**Crystals of space group F-43m: calculated density and minimum optical phonon frequency**

We calculate the density and minimum optical phonon frequency of 8 crystals of space group F-43m with MACE-MPA-0, using MACE, and collect the results in the table below. You do not need a calculation for the mean atomic mass, since the formula already gives it.

```json
[
  {"crystal": "Li5PO", "density (g/cm³)": 1.275, "mean atomic mass (u)": 12, "min. optical phonon at Γ (cm⁻¹)": -216},
  {"crystal": "RbSrLaMoO6", "density (g/cm³)": 5.226, "mean atomic mass (u)": 50, "min. optical phonon at Γ (cm⁻¹)": -163},
  {"crystal": "KIO4", "density (g/cm³)": 2.656, "mean atomic mass (u)": 38, "min. optical phonon at Γ (cm⁻¹)": -113},
  {"crystal": "SiSnSe4", "density (g/cm³)": 1.959, "mean atomic mass (u)": 77, "min. optical phonon at Γ (cm⁻¹)": -101},
  {"crystal": "AlCo4W", "density (g/cm³)": 10.613, "mean atomic mass (u)": 74, "min. optical phonon at Γ (cm⁻¹)": -47},
  {"crystal": "InAu2Sn", "density (g/cm³)": 11.817, "mean atomic mass (u)": 157, "min. optical phonon at Γ (cm⁻¹)": 45},
  {"crystal": "InFeAgPd", "density (g/cm³)": 9.503, "mean atomic mass (u)": 96, "min. optical phonon at Γ (cm⁻¹)": 102},
  {"crystal": "AlNiCuRu", "density (g/cm³)": 8.287, "mean atomic mass (u)": 63, "min. optical phonon at Γ (cm⁻¹)": 142}
]
```

You can see a tendency for the mean atomic mass to be higher where the minimum optical phonon frequency is higher. AlNiCuRu and SiSnSe4 go against the tendency. The minimum optical phonon frequency of AlNiCuRu is higher (142 cm⁻¹, compared with −101 cm⁻¹), and still its mean atomic mass is lower: 63 u compared with 77 u. If you average the minimum optical phonon frequency over the 3 crystals that contain oxygen, you get −164 cm⁻¹. For the remaining crystals you get 28 cm⁻¹. The minimum optical phonon frequency ranges from −216 cm⁻¹ for Li5PO up to 142 cm⁻¹ for AlNiCuRu.

Look for negative values in the frequency column. The table lists imaginary frequencies as negative numbers, and any such entry means that the structure is unstable in this form.